This table holds the band gap on the k-point mesh and volume per atom for 11 crystals that contain oxygen. None of it is measured: the numbers were computed with PBE+U, using VASP. A gap below 0.1 eV counts as zero. We list the mean atomic mass for reference only, since it comes from the formula and not from the calculations.

| crystal | structure | gap on the k-point mesh (eV) | volume per atom (Å³) | mean atomic mass (u) |
|---|---|---|---|---|
| SrMn2Bi2O8 | R-3 | 0.85 | 17.8 | 57.2 |
| RbK2V3O8 | P-3m1 | 2.03 | 15.8 | 31.7 |
| Ba2LaMn4O8 | Cmmm | 0.00 | 15.6 | 50.8 |
| SrCaMn4O8 | Immm | 0.62 | 13.6 | 34.0 |
| K2Mn4O7 | P-31m | 0.00 | 13.1 | 31.5 |
| Na2Ni5Ge4O14 | P-1 | 2.36 | 12.7 | 34.2 |
| Sr3CrRu2O9 | Cmcm | 0.00 | 12.6 | 44.1 |
| Na2TaCo3O8 | P1 | 1.15 | 12.0 | 38.0 |
| SrMn2O5 | C2 | 0.00 | 11.8 | 34.7 |
| MnCdC2O6 | R-3 | 2.88 | 11.4 | 28.7 |
| Mg3FeNi8O16 | R3m | 0.00 | 10.4 | 30.5 |

Knowing the band gap on the k-point mesh of a crystal here does not tell you much about its mean atomic mass.